For each of 11 crystals that contain nitrogen, the minimum direct gap and effective hole mass given in the table were obtained from rev-vdW-DF2 calculations carried out with CP2K 2026.2.

| crystal | minimum direct gap (eV) | hole mass (mₑ) |
|---|---|---|
| NaN3 (C2/m) | 4.4 | 2.318 |
| ScInN2 (I-42d) | 2.2 | 1.664 |
| YScAl4N6 (Cm) | 2.8 | 1.478 |
| YAl2InN4 (P-42m) | 1.7 | 1.366 |
| AlBN2 (P3m1) | 1.7 | 0.945 |
| SrCN2 (R-3m) | 3.9 | 0.856 |
| YGaN2 (R-3m) | 1.7 | 0.672 |
| B2PN (C2/m) | 1.1 | 0.532 |
| Sc2Al2GaN5 (C2/m) | 1.6 | 0.477 |
| AlB2PN2 (I-4m2) | 1.4 | 0.410 |
| HfSiGe4N8 (C2/m) | 0.9 | 0.398 |

The data suggest a general tendency: where the effective hole mass is larger, the minimum direct gap is usually larger too. ScInN2 and SrCN2 go against this tendency. ScInN2 has the larger effective hole mass of the two (1.664 mₑ against 0.856 mₑ). Yet its minimum direct gap is smaller: 2.2 eV against 3.9 eV. Among the crystals in the table, NaN3 has the largest effective hole mass, at 2.318 mₑ, and HfSiGe4N8 has the smallest effective hole mass, at 0.398 mₑ.